### Crystals of the CsCl type: density of states near the Fermi level, density, lattice parameter a and formation energy

We calculated the density of states near the Fermi level, density, lattice parameter a and formation energy of 8 crystals of the CsCl type. The method was AM05, and the program was SIESTA.

| crystal | DOS within 0.2 eV of the Fermi level (states/eV per atom) | density (g/cm³) | a (Å) | formation energy (eV/atom) |
|---|---|---|---|---|
| NbMo | 0.579 | 9.60 | 3.197 | -0.12 |
| LaHg | 1.303 | 10.02 | 3.831 | -0.53 |
| TaMo | 0.595 | 14.06 | 3.197 | -0.19 |
| HfCu | 1.437 | 12.43 | 3.186 | -0.08 |
| LaZn | 0.966 | 6.76 | 3.689 | -0.18 |
| SrLa | 1.657 | 4.46 | 4.385 | 0.18 |
| AgRu | 1.484 | 11.59 | 3.105 | 0.90 |
| NaCd | 0.423 | 4.51 | 3.682 | 0.02 |

As a rule, the lattice parameter a is smaller where the density is higher. The rule does not always hold. NaCd and LaHg are a counterexample. With 10.02 g/cm³ against 4.51 g/cm³, LaHg has the higher density. But its lattice parameter a is larger: 3.831 Å, against 3.682 Å for NaCd. TaMo and AgRu also break the trend. The density of TaMo is higher, at 14.06 g/cm³ against 11.59 g/cm³. But the lattice parameter a of TaMo is larger, at 3.197 Å against 3.105 Å.